Computed with revPBE (SIESTA): lattice parameter a and Fermi velocity for 19 crystals of the CsCl type. The mean atomic mass is not a computed result, it follows from the formula.

| crystal | mean atomic mass (u) | a (Å) | mean Fermi velocity (×10⁵ m/s) |
|---|---|---|---|
| FeNi | 57 | 2.887 | 2.66 |
| LiAg | 57 | 3.222 | 9.21 |
| AlRh | 65 | 3.015 | 5.44 |
| AlAg | 67 | 3.274 | 9.77 |
| NbV | 72 | 3.188 | 3.85 |
| FeMo | 76 | 3.035 | 4.16 |
| YCu | 76 | 3.482 | 5.72 |
| GaRu | 85 | 3.054 | 4.47 |
| ZnAg | 87 | 3.209 | 14.11 |
| ZrRh | 97 | 3.310 | 5.34 |
| LiHg | 104 | 3.296 | 12.20 |
| InMo | 105 | 3.351 | 4.53 |
| MoSb | 109 | 3.361 | 4.56 |
| ZnAu | 131 | 3.176 | 15.58 |
| ZrOs | 141 | 3.295 | 9.06 |
| ZrIr | 142 | 3.308 | 5.84 |
| ZrPt | 143 | 3.360 | 5.33 |
| LaHg | 170 | 3.907 | 3.40 |
| LaBi | 174 | 4.108 | 3.27 |

Where the mean atomic mass is higher, the lattice parameter a is mostly larger as well. ZnAu breaks the pattern relative to YCu, with a higher mean atomic mass (131 u vs 76 u) but a smaller lattice parameter a (3.176 Å vs 3.482 Å).